Using UPET and PET-OMAD-S+D3(BJ), the shear modulus, maximum zone-centre phonon frequency without LO shift and elastic constant C44 were calculated for 7 crystals that contain titanium, as listed in the table below. Unlike the other columns, the mean atomic mass is not computed but simply read off from the formula.

```
crystal                    shear modulus (GPa)  max. phonon at Γ, no LO shift (cm⁻¹)  C44 (GPa)  mean atomic mass (u)
BaTiO3 (cubic perovskite)                117.6                                   467     127.99                 46.64
CaTiO3 (cubic perovskite)                112.1                                   601      96.52                 27.19
TiRhAs (half-Heusler)                     54.9                                   260      71.13                 75.23
TiSi3C4 (P3m1)                           110.2                                   873      68.34                 22.52
TiSiC2 (P6_3mc)                           75.4                                   806      49.69                 24.99
Ti3Si3N8 (P-6)                            47.4                                   966      44.02                 24.28
TiSi3C4 (R3m)                             89.6                                   875      40.64                 22.52
```

Ti3Si3N8 has the highest maximum zone-centre phonon frequency without LO shift in the table, at 966 cm⁻¹, and TiRhAs the lowest, at 260 cm⁻¹. The maximum zone-centre phonon frequency without LO shift mostly falls as the mean atomic mass rises. Ti3Si3N8 and TiSi3C4 (P3m1) go against this: Ti3Si3N8 has a mean atomic mass of 24.28 u and TiSi3C4 (P3m1) one of 22.52 u, but the maximum zone-centre phonon frequency without LO shift is 966 cm⁻¹ for Ti3Si3N8 and 873 cm⁻¹ for TiSi3C4 (P3m1), so that of Ti3Si3N8 is higher.